# Crystals of two elements: band gap, formation energy, volume per atom and density

For 18 crystals of two elements, the band gap, formation energy, volume per atom and density were calculated with PBE+D3(BJ), using SIESTA, and are given in the following table.

| crystal | band gap (eV) | formation energy (eV/atom) | volume per atom (Å³) | density (g/cm³) |
|---|---|---|---|---|
| Sn3N4 (I-43d) | 0.5 | 0.1486 | 14.71 | 6.65 |
| SiC (zinc blende) | 1.4 | −0.2902 | 10.43 | 3.19 |
| Li3As (P6/mmm) | 0.9 | −0.5623 | 20.80 | 1.91 |
| AgCl (rock salt) | 1.1 | −0.5678 | 21.15 | 5.63 |
| ZnSe (wurtzite) | 1.5 | −0.5803 | 23.30 | 5.14 |
| SnS2 (P6_3mc) | 0.8 | −0.5865 | 22.65 | 4.47 |
| ZnS (P3m1) | 2.4 | −0.8691 | 19.83 | 4.08 |
| Na2S3 (Cmc2_1) | 1.1 | −0.8870 | 20.35 | 2.32 |
| SiS2 (CdI2 type) | 1.3 | −0.8929 | 17.72 | 2.88 |
| Si3N4 (P6_3/m) | 4.1 | −1.3177 | 10.53 | 3.16 |
| ZnO (P4_2/mnm) | 1.0 | −1.4240 | 12.71 | 5.32 |
| SnO2 (CdI2 type) | 1.2 | −1.4400 | 13.49 | 6.18 |
| LiBr (NiAs type) | 5.3 | −1.8179 | 19.76 | 3.65 |
| LiBr (rock salt) | 5.2 | −1.8310 | 19.80 | 3.64 |
| LiCl (rock salt) | 6.7 | −2.1000 | 16.17 | 2.18 |
| CsCl (rock salt) | 5.1 | −2.3726 | 41.79 | 3.35 |
| CaF2 (Pmc2_1) | 6.2 | −4.0696 | 14.12 | 3.06 |
| CaF2 (rutile) | 6.8 | −4.1906 | 15.90 | 2.72 |

Of all crystals listed, CaF2 (rutile) has the largest band gap (6.8 eV) and Sn3N4 the smallest (0.5 eV). The band gap and the formation energy tend to move in opposite directions across the table. A counterexample is provided by ZnSe and ZnO. The band gap is 1.5 eV for ZnSe and 1.0 eV for ZnO, so that of ZnSe is larger. The formation energy is −0.5803 eV/atom for ZnSe and −1.4240 eV/atom for ZnO, so that of ZnSe is higher.